### Data on elemental crystals: Fermi velocity and density of states near the Fermi level

The table below lists the Fermi velocity and density of states near the Fermi level of 7 elemental crystals, all calculated with optB88-vdW in SIESTA 5.4.2. Before these calculations, all structures were relaxed with PBEsol.

| crystal | structure | mean Fermi velocity (×10⁵ m/s) | DOS within 0.2 eV of the Fermi level (states/eV per atom) |
|---|---|---|---|
| Fe | bcc | 4.24 | 0.927 |
| Al | P6_3/mmc | 12.96 | 0.409 |
| Co | fcc | 3.73 | 1.144 |
| Ge | P6_3/mmc | 12.36 | 0.448 |
| Pd | P6_3/mmc | 2.35 | 2.136 |
| Zr | hcp | 2.98 | 1.024 |
| In | P6_3/mmc | 13.09 | 0.409 |

In general, a higher density of states near the Fermi level goes along with a lower Fermi velocity in this set. The tendency does not hold for every pair. Co has the higher density of states near the Fermi level (1.144 states/eV per atom against 1.024 states/eV per atom for Zr), yet its Fermi velocity of 3.73 ×10⁵ m/s is higher than that of Zr, at 2.98 ×10⁵ m/s. The Fermi velocity ranges from 2.35 ×10⁵ m/s for Pd up to 13.09 ×10⁵ m/s for In.